# Band gap, electron affinity and ionisation energy in a set of films with (11-20) faces

The table below lists the band gap, electron affinity and ionisation energy of 8 films with (11-20) faces, all calculated with HSE06@PBE in GPAW 26.7.0. All structures used here had first been relaxed with PBE.

| crystal | crystal structure | film | band gap (eV) | electron affinity (eV) | ionisation energy (eV) |
|---|---|---|---|---|---|
| LaYO3(11-20) | P3m1 | 7.6 Å | 4.3 | 1.1 | 5.4 |
| AlBN2(11-20) | R3m | 7.2 Å | 3.4 | 2.4 | 5.8 |
| RbLuSO(11-20) | R3m | 5.5 Å | 3.0 | 2.0 | 5.0 |
| Mg2ZnTe2S(11-20) | P3m1 | 6.5 Å | 2.8 | 3.3 | 6.2 |
| GaInAsP(11-20) | P3m1 | 4.1 Å | 2.6 | 3.4 | 6.0 |
| Al2GaInN4(11-20) | P3m1 | 4.9 Å | 2.1 | 4.1 | 6.1 |
| CdTe(11-20) | wurtzite | 14.0 Å | 1.9 | 3.9 | 5.8 |
| Al2GaSb2As(11-20) | P3m1 | 8.6 Å | 1.4 | 3.8 | 5.2 |

- The band gap and the electron affinity mostly move in opposite directions here.
- Not every pair fits. Al2GaInN4(11-20) has a band gap of 2.1 eV and Al2GaSb2As(11-20) one of 1.4 eV, so the band gap of Al2GaInN4(11-20) is larger, but the electron affinity of Al2GaInN4(11-20) is larger: 4.1 eV, compared with 3.8 eV for Al2GaSb2As(11-20).
- LaYO3(11-20) has the largest band gap here, 4.3 eV, while Al2GaSb2As(11-20) has the smallest band gap, 1.4 eV.
- The mean band gap is 2.0 eV for the 3 crystals that contain gallium and 3.1 eV for those that do not.